Calculation record: density and mean nearest-neighbour distance of crystals that contain oxygen

For 17 crystals that contain oxygen, the density and mean nearest-neighbour distance were calculated with MACE-MPA-0, using MACE, and are listed below. The mean atomic mass follows from the chemical formula and is not a result of the calculations.

| crystal | mean atomic mass (u) | density (g/cm³) | mean nearest-neighbour distance (Å) |
|---|---|---|---|
| HfPbSO2 (Pmm2) | 89.9 | 8.32 | 2.3236 |
| HfSnPb2O6 (P4/mmm) | 80.8 | 9.48 | 2.2315 |
| La2ReO5 (P4/n) | 68.0 | 7.56 | 2.1151 |
| Li2Ta4O11 (R-3c) | 53.7 | 7.26 | 1.9921 |
| ZnPdO2 (R-3m) | 50.9 | 6.94 | 1.9902 |
| SrRuO3 (I4/mcm) | 47.3 | 6.26 | 2.1220 |
| WMo2O9 (Cmmm) | 43.3 | 4.61 | 1.9261 |
| SiSn3O8 (C2/m) | 42.7 | 6.28 | 1.9158 |
| Zn3CuO4 (P3m1) | 40.5 | 5.47 | 1.9877 |
| MgZn5O6 (R3) | 37.3 | 5.01 | 1.9956 |
| Zn4Si2GeSnO12 (R3) | 35.1 | 5.67 | 1.9109 |
| KYMn2O6 (P-6m2) | 33.4 | 4.66 | 2.0623 |
| ScGaO3 (R3m) | 32.5 | 4.52 | 2.0494 |
| SrMgVO4 (I4mm) | 32.4 | 4.27 | 1.9758 |
| K2MgTiO4 (Pmm2) | 26.8 | 3.35 | 2.1326 |
| Li2CuO2 (Immm) | 21.9 | 3.55 | 1.9721 |
| CaBeO2 (I-42d) | 20.3 | 3.22 | 1.8421 |

In most cases, a higher mean atomic mass goes with a higher density. WMo2O9 and Zn4Si2GeSnO12 depart from this tendency. The mean atomic mass of WMo2O9 is higher (43.3 u against 35.1 u), but its density is lower (4.61 g/cm³ against 5.67 g/cm³).

The lower density of WMo2O9 comes from its larger volume per atom: 15.591 Å³, compared with 10.263 Å³ for Zn4Si2GeSnO12. This outweighs the heavier atoms of WMo2O9. Averaged over the 3 crystals that contain tin, the density is 7.14 g/cm³. For the remaining crystals it is 5.36 g/cm³. Of all entries, HfSnPb2O6 has the highest density (9.48 g/cm³) and CaBeO2 the lowest density (3.22 g/cm³).